Calculated density and mean nearest-neighbour distance for crystals of space group Cmmm

The table contains 15 crystals of space group Cmmm together with their density and mean nearest-neighbour distance, which were calculated with r2SCAN in the unnamed plane-wave code. The column with the mean atomic mass was added from the formulas and was not an output of the calculations.

| crystal | density (g/cm³) | mean nearest-neighbour distance (Å) | mean atomic mass (u) |
|---|---|---|---|
| HfTi2NbO8 | 6.0 | 1.99 | 41 |
| HfSi | 9.8 | 2.71 | 103 |
| Ga2CdBi2 | 8.3 | 2.87 | 134 |
| AlWSe2S2 | 5.8 | 2.40 | 72 |
| Al3Ni5 | 6.8 | 2.46 | 47 |
| Ti2SnPb3O9 | 8.6 | 2.10 | 65 |
| FeSbO4 | 6.0 | 1.98 | 40 |
| LiTi3O4 | 4.9 | 2.03 | 27 |
| Hg3SnS4 | 8.2 | 2.74 | 106 |
| Ti3MoS8 | 3.5 | 2.36 | 41 |
| LaNiHgSi | 8.6 | 2.58 | 107 |
| HfNb3O8 | 6.7 | 2.03 | 49 |
| Ni3RuSi8 | 5.2 | 2.34 | 42 |
| ZrHfO4 | 7.3 | 2.09 | 56 |
| ZrSi3O8 | 4.7 | 1.81 | 25 |

Crystals with a higher mean atomic mass tended to have a larger mean nearest-neighbour distance as well. HfNb3O8 and Ti3MoS8 went against this. With 49 u, HfNb3O8 had a higher mean atomic mass than Ti3MoS8, which had 41 u. Even so, the mean nearest-neighbour distance of HfNb3O8, 2.03 Å, was smaller than that of Ti3MoS8, 2.36 Å.

A second departure from the tendency appeared for Ti2SnPb3O9 against Al3Ni5. The higher mean atomic mass belonged to Ti2SnPb3O9 (65 u, compared with 47 u for Al3Ni5), but the mean nearest-neighbour distance we calculated for Ti2SnPb3O9 (2.10 Å) is smaller than that for Al3Ni5 (2.46 Å). The largest mean nearest-neighbour distance in the table was found for Ga2CdBi2, at 2.87 Å, while the smallest mean nearest-neighbour distance was that of ZrSi3O8, at 1.81 Å.